## Table of density of states near the Fermi level, mean nearest-neighbour distance and work function for films with (11-20) faces

Each row is one of 11 films with (11-20) faces. The columns hold density of states near the Fermi level, mean nearest-neighbour distance and work function. The values come from PBE calculations run in the unnamed plane-wave code.

| crystal | crystal structure | film | DOS within 0.2 eV of the Fermi level (states/eV per atom) | mean nearest-neighbour distance (Å) | work function (eV) |
|---|---|---|---|---|---|
| TaN(11-20) | WC type | 8.9 Å | 0.52 | 2.161 | 4.449 |
| ZnNiSe2(11-20) | R-3m | 3.6 Å | 1.19 | 2.332 | 4.912 |
| CoNiSi3Ge(11-20) | R3m | 7.7 Å | 0.44 | 2.341 | 4.873 |
| CoCu(11-20) | WC type | 5.0 Å | 1.05 | 2.384 | 4.422 |
| MoP(11-20) | WC type | 11.3 Å | 0.74 | 2.428 | 4.579 |
| Al2Ni3Cu3(11-20) | R-3m | 8.1 Å | 0.60 | 2.442 | 4.820 |
| FePd(11-20) | R-3m | 6.8 Å | 0.96 | 2.574 | 4.381 |
| CuAuSn2(11-20) | P-6m2 | 8.6 Å | 0.39 | 2.664 | 4.370 |
| Li5Al4(11-20) | P-3m1 | 8.9 Å | 0.34 | 2.705 | 3.937 |
| AlAg(11-20) | R-3m | 10.4 Å | 0.40 | 2.757 | 4.232 |
| Bi(11-20) | – | 14 Å, Bi at the surface | 0.29 | 3.061 | 4.011 |

The density of states near the Fermi level ranges from 0.29 states/eV per atom for Bi(11-20) to 1.19 states/eV per atom for ZnNiSe2(11-20). Crystals with a higher density of states near the Fermi level mostly have a larger work function as well. CoCu(11-20) and CoNiSi3Ge(11-20) run against this tendency. The density of states near the Fermi level of CoCu(11-20) is higher, at 1.05 states/eV per atom against 0.44 states/eV per atom. Yet its work function is smaller, at 4.422 eV against 4.873 eV. FePd(11-20) and TaN(11-20) likewise break the pattern. The density of states near the Fermi level is higher for FePd(11-20) (0.96 states/eV per atom) than for TaN(11-20) (0.52 states/eV per atom). The work function of FePd(11-20) (4.381 eV) is still smaller than that of TaN(11-20) (4.449 eV).